This table gives the volumes per atom of 8 crystals of two elements as calculated with PBE in VASP 6.6.1. No calculation enters the mean atomic mass, which follows from the composition given by each formula.

| crystal | mean atomic mass (u) | volume per atom (Å³) |
|---|---|---|
| Si2Se (Pn-3m) | 45 | 30.2 |
| In4S3 (P-43m) | 79 | 27.3 |
| CdS (Fdd2) | 72 | 23.6 |
| KF (P-3m1) | 29 | 19.9 |
| Mo3Si (F-43m) | 79 | 18.6 |
| IrS (zinc blende) | 112 | 18.4 |
| W3Mo (I4/mmm) | 162 | 16.4 |
| AuOs3 (Cu3Au type) | 192 | 15.0 |

- In most pairs of crystals, the one with the larger volume per atom has the lower mean atomic mass.
- The tendency does not hold for In4S3 compared with KF. With 27.3 Å³ its volume per atom is larger than the 19.9 Å³ of KF, while its mean atomic mass of 79 u is higher than 29 u.
- The volume per atom spans from 15.0 Å³ for AuOs3 to 30.2 Å³ for Si2Se.